We begin with a table of 14 point defects in crystals that contain oxygen. It shows the distance to the site's neighbours and change in volume per atom of each crystal, calculated in CP2K 2026.2 with optB88-vdW.

| crystal | crystal structure | defect | mean distance to neighbours (Å) | change in volume (%) |
|---|---|---|---|---|
| LuVO4 | I4_1/a | 12.5% Se | 2.2745 | 15.0 |
| Sr2RuO4 | I4/mmm | Bi-doped, cell of 35 atoms | 2.2259 | 5.3 |
| Mg2GeSnO6 | R3 | In-doped, cell of 40 atoms | 2.2235 | 3.2 |
| HfTiGe2O8 | Pmm2 | 6.25% Cl | 2.5130 | 3.2 |
| SrSc2O4 | Cmcm | Bi-doped, cell of 42 atoms | 2.3659 | 2.9 |
| LiInO | P4/mmm | 12.5% Mg, −1.5% biaxial strain in the (001) plane | 2.0407 | 2.6 |
| ReO3 | ReO3 type | 25% Ta | 1.9469 | 2.6 |
| CdSnO3 | C2/m | 25% Sb | 2.1322 | 2.4 |
| SrSnO3 | Pnma | In-doped, cell of 40 atoms | 2.1780 | 0.9 |
| RuO2 | rutile | 6.25% N | 1.9180 | 0.3 |
| CaCdO2 | P4/mmm | Al-doped, +3.6% biaxial strain in the (001) plane, cell of 32 atoms | 2.0460 | -1.1 |
| Sr2Ca2BiSbO | I4mm | P-doped, cell of 35 atoms | 3.2708 | -2.1 |
| BaTiO3 | P4mm | 25% Sr | 2.8304 | -2.2 |
| Ba2ZrHfO6 | P4/mmm | Ni-doped, cell of 40 atoms | 1.9992 | -2.7 |

We find no clear connection between distance to the site's neighbours and change in volume per atom among these crystals.